What follows are calculated Young's modulus, density, longitudinal speed of sound and bulk modulus for 10 crystals of space group I4/mmm. I did the calculations in MACE at the MACE-MPA-0 level.

```
crystal      Young's modulus (GPa)  density (g/cm³)  longitudinal speed of sound (km/s)  bulk modulus (GPa)
Ti2NbN3                        346             6.36                               8.391                 268
TaMo2                          304            12.61                               6.079                 315
NbAl5Ni2                       231             5.18                               7.270                 150
Fe4Pt                          184            10.85                               5.081                 188
NiCu2Pt                        158            12.42                               4.448                 168
Ta8Pd                          143            15.92                               4.223                 215
Mg8Si2GeSn                      74             2.71                               5.780                  51
Na2PtH4                         46             4.32                               3.592                  31
Na2Li4MnCl8                     34             2.21                               4.374                  25
NaIn2                           24             5.19                               2.598                  23
```

Ta8Pd comes out on top in density at 15.92 g/cm³, while Na2Li4MnCl8 sits at the bottom with 2.21 g/cm³. Where the density is higher, the bulk modulus is mostly higher as well. Compare NaIn2 with Mg8Si2GeSn. The density of NaIn2 is 5.19 g/cm³, that of Mg8Si2GeSn 2.71 g/cm³, but the bulk modulus of NaIn2, 23 GPa, is lower than that of Mg8Si2GeSn, 51 GPa.